### Calculated values of minimum optical phonon frequency, minimum direct gap and lattice parameter a for crystals of space group Cc

For 6 crystals of space group Cc, we calculated the minimum optical phonon frequency, minimum direct gap and lattice parameter a with LDA, using the unnamed code. The results are given below.

\begin{tabular}{lrrr}
\hline
crystal & min. optical phonon at Γ (cm⁻¹) & minimum direct gap (eV) & a (Å) \\
\hline
SrSeS & 68 & 0.815 & 9.05 \\
BaSeS & 57 & 0.958 & 9.21 \\
Ga2InP3 & 66 & 1.332 & 6.77 \\
AlGa2P3 & 82 & 1.821 & 6.62 \\
Ga2BP3 & 100 & 1.374 & 6.21 \\
CaSeS & 68 & 0.690 & 8.90 \\
\hline
\end{tabular}

The minimum optical phonon frequency is highest for Ga2BP3 (100 cm⁻¹) and lowest for BaSeS (57 cm⁻¹). A larger lattice parameter a is, in most cases, accompanied by a lower minimum optical phonon frequency.

SrSeS departs from this trend. Its lattice parameter a is larger than that of Ga2InP3 (9.05 Å against 6.77 Å), yet its minimum optical phonon frequency is higher (68 cm⁻¹ against 66 cm⁻¹). Crystals that contain sulfur, 3 in number, have a mean minimum optical phonon frequency of 64 cm⁻¹, whereas the others have one of 83 cm⁻¹.